Formation energies across a set of crystals with the rutile structure

We calculated the formation energies of 10 crystals with the rutile structure with RPA@r2SCAN, running the calculations in VASP 6.6.1. The table gathers the results. The structures used here were relaxed beforehand with r2SCAN, another method. The mean atomic mass in the table is not a result of the calculations. It follows directly from the chemical formula.

```json
[
  {"crystal": "CaF2", "formation energy (eV/atom)": -4.1107, "mean atomic mass (u)": 26.0},
  {"crystal": "TiS2", "formation energy (eV/atom)": -1.3705, "mean atomic mass (u)": 37.3},
  {"crystal": "NbO2", "formation energy (eV/atom)": -2.6181, "mean atomic mass (u)": 41.6},
  {"crystal": "RuO2", "formation energy (eV/atom)": -1.0420, "mean atomic mass (u)": 44.4},
  {"crystal": "RuS2", "formation energy (eV/atom)": -0.3677, "mean atomic mass (u)": 55.1},
  {"crystal": "CoGe2", "formation energy (eV/atom)": 0.0685, "mean atomic mass (u)": 68.1},
  {"crystal": "WO2", "formation energy (eV/atom)": -1.8965, "mean atomic mass (u)": 71.9},
  {"crystal": "IrO2", "formation energy (eV/atom)": -0.7983, "mean atomic mass (u)": 74.7},
  {"crystal": "IrS2", "formation energy (eV/atom)": -0.2710, "mean atomic mass (u)": 85.4},
  {"crystal": "RuSe2", "formation energy (eV/atom)": -0.1628, "mean atomic mass (u)": 86.3}
]
```

Scanning the formation energy column, you will find the largest value for CoGe2, at 0.0685 eV/atom, and the smallest for CaF2, at -4.1107 eV/atom. Sort the rows by formation energy and the mean atomic mass mostly climbs along with it, so a higher formation energy usually means a higher mean atomic mass. Not every pair follows this rule. RuO2 has a higher formation energy than WO2 (-1.0420 eV/atom against -1.8965 eV/atom), yet its mean atomic mass is lower: 44.4 u against 71.9 u. In RuO2 -1.0420 eV/atom, RuS2 -0.3677 eV/atom, RuSe2 -0.1628 eV/atom, a single element is replaced by the next one down its group each time, and the formation energy goes up with each replacement.